# Point defects in crystals that contain aluminium: distance to the site's neighbours and substitution energy

For 9 point defects in crystals that contain aluminium, the table gives distance to the site's neighbours and substitution energy as calculated with PBEsol in Quantum ESPRESSO 7.5.

```
crystal,crystal structure,defect,mean distance to neighbours (Å),substitution energy (eV)
Al2GaN3,I4/mmm,"C-doped, cell of 30 atoms",2.0588,3.91
CaAl2,cubic Laves,"In-doped, cell of 24 atoms",2.8862,0.01
AlPt,P2_13,"Zn-doped, cell of 32 atoms",2.6371,1.22
AlCuO2,R-3m,"Si-doped, cell of 28 atoms",1.8090,2.66
Sc5AlN6,P2/m,"S-doped, cell of 24 atoms",2.3809,1.58
Al2O3,R-3c,"F-doped, cell of 40 atoms",2.0745,4.08
LaAlTe3,I-4m2,"Ba-doped, cell of 25 atoms",3.3163,0.89
InAlN2,P3m1,"Pb-doped, cell of 36 atoms",2.2584,2.39
AlN,rock salt,"Se-doped, cell of 32 atoms",2.2891,8.66
```

As a rule, where the substitution energy is higher, the distance to the site's neighbours is smaller. Compare Se-doped AlN with Si-doped AlCuO2: substitution energy 8.66 eV against 2.66 eV, distance to the site's neighbours 2.2891 Å against 1.8090 Å. The substitution energy of Se-doped AlN is higher, and still its distance to the site's neighbours is larger. Ba-doped LaAlTe3 has the largest distance to the site's neighbours, 3.3163 Å, and Si-doped AlCuO2 the smallest, 1.8090 Å. The defects are neutral, and their energies refer to atoms exchanged with the pure elements.